### A table of band gaps for crystals that contain aluminium

For 6 crystals that contain aluminium, the band gaps were computed with PBE0 in VASP, and the results appear in the table. The atomic positions and cells came from an earlier relaxation with HSE06. The mean atomic mass in the table was not a result of the calculations. It followed directly from the chemical formula.

```
crystal    structure  mean atomic mass (u)  band gap (eV)
LaY2Al3O9         Cm                    36           4.48
AlCuTe2        P-4m2                    86           2.33
AlCuTe2       Pmn2_1                    86           1.63
AlCuTe2         Ama2                    86           1.40
AlCuTe2        I-42d                    86           2.89
AlGa2N3         P3m1                    35           4.52
```

Where the band gap was larger, the mean atomic mass was usually lower. No crystal in the table exceeded the band gap of AlGa2N3, which came to 4.52 eV, and none fell below the 1.40 eV of AlCuTe2 (Ama2).